# Minimum direct gap, volume per atom and density in crystals of space group Cmcm, calculated values

Below are 8 crystals of space group Cmcm. For each, the table gives minimum direct gap, volume per atom and density as calculated with vdW-DF-C09 in SIESTA 5.4.2.

| crystal | minimum direct gap (eV) | volume per atom (Å³) | density (g/cm³) |
|---|---|---|---|
| MgMn2O4 | 0.310 | 9.5 | 5.0 |
| Ag2AuCl3 | 0.360 | 21.2 | 6.8 |
| SnS | 0.457 | 23.8 | 5.3 |
| Si | 0.559 | 22.1 | 2.1 |
| CdS | 0.850 | 21.0 | 5.7 |
| WO3 | 1.169 | 14.0 | 6.9 |
| MgCr2O4 | 1.368 | 9.2 | 5.0 |
| ZnS | 2.020 | 17.9 | 4.5 |

The highest density is that of WO3, at 6.9 g/cm³. The lowest density is that of Si, at 2.1 g/cm³. The density does not follow the minimum direct gap in any clear way in these data.